I calculated the Debye temperature, bulk modulus and formation energy for 8 crystals of space group Fm-3m that contain fluorine with PBEsol, using the unnamed plane-wave code, and list the results below.

| crystal | elastic Debye temperature (K) | bulk modulus (GPa) | formation energy (eV/atom) |
|---|---|---|---|
| CaMnF6 | 401.99 | 62 | -2.981 |
| In2SiF6 | 130.50 | 24 | -2.536 |
| CaSiF6 | 452.17 | 67 | -3.534 |
| Cs2SnF6 | 137.60 | 14 | -2.774 |
| MnZnF6 | 445.08 | 95 | -2.311 |
| K2MgZnF6 | 472.73 | 76 | -2.925 |
| Cs2LiLaF6 | 195.94 | 35 | -3.297 |
| MgMnF6 | 513.90 | 82 | -2.795 |

MgMnF6 has the highest Debye temperature in the table, at 513.90 K, and In2SiF6 the lowest, at 130.50 K. Crystals with a higher Debye temperature mostly have a higher bulk modulus as well. The tendency does not hold for K2MgZnF6 and MnZnF6. Although K2MgZnF6 has the higher Debye temperature, 472.73 K compared with 445.08 K, its bulk modulus of 76 GPa is lower than the 95 GPa of MnZnF6. I find a mean Debye temperature of 453.66 K for the 3 crystals that contain manganese and of 277.79 K for the remainder.